### Lattice parameter a, elastic constant C11, density and elastic constant C44 across crystals of space group I-42m

The table below lists the lattice parameter a, elastic constant C11, density and elastic constant C44 of 15 crystals of space group I-42m, calculated with MACE-MPA-0+D3(BJ) in MACE 0.3.16.

\begin{tabular}{lrrrr}
\hline
crystal & a (Å) & C11 (GPa) & density (g/cm³) & C44 (GPa) \\
\hline
KYSi2O6 & 5.09 & 497.1 & 5.0 & 222.1 \\
Hf2TiNbO8 & 5.00 & 440.7 & 8.1 & 16.9 \\
Hf2TiSnO8 & 5.02 & 421.3 & 8.3 & 15.0 \\
Zr2GeSnO8 & 5.04 & 383.8 & 6.3 & 47.6 \\
In8As7P & 6.10 & 75.4 & 5.4 & 32.7 \\
Cu2HgSiTe4 & 6.13 & 69.2 & 6.5 & 25.3 \\
Mg2AlAgSe4 & 5.99 & 67.9 & 4.1 & 22.4 \\
LiMg2AlSe4 & 5.86 & 59.9 & 3.4 & 27.6 \\
Au2HgSiTe4 & 6.37 & 58.3 & 7.7 & 11.8 \\
AlCd2CuTe4 & 6.28 & 56.7 & 5.5 & 21.1 \\
CdAg2SiTe4 & 6.35 & 52.5 & 5.8 & 14.8 \\
Ag2HgSiTe4 & 6.36 & 51.4 & 6.4 & 15.1 \\
AlCd2AgTe4 & 6.50 & 51.2 & 5.5 & 19.1 \\
AgIO4 & 5.13 & 40.2 & 5.0 & 6.0 \\
Li2HgSiTe4 & 6.24 & 38.8 & 5.3 & 11.6 \\
\hline
\end{tabular}

- A higher elastic constant C11 tends to come with a higher elastic constant C44 in this table.
- Hf2TiNbO8 does not fit this tendency. Its elastic constant C11 is higher than that of LiMg2AlSe4 (440.7 GPa against 59.9 GPa), yet its elastic constant C44 is lower (16.9 GPa against 27.6 GPa).
- The same break in the trend shows up for Hf2TiSnO8 and Mg2AlAgSe4. Although Hf2TiSnO8 has the higher elastic constant C11 of the two (421.3 GPa versus 67.9 GPa), its elastic constant C44 (15.0 GPa) is lower than that of Mg2AlAgSe4 (22.4 GPa).
- The elastic constant C44 ranges from 6.0 GPa for AgIO4 up to 222.1 GPa for KYSi2O6.
- In the series Cu2HgSiTe4 25.3 GPa, Ag2HgSiTe4 15.1 GPa, Au2HgSiTe4 11.8 GPa, only one element changes, moving down its group, and the elastic constant C44 goes down at every step.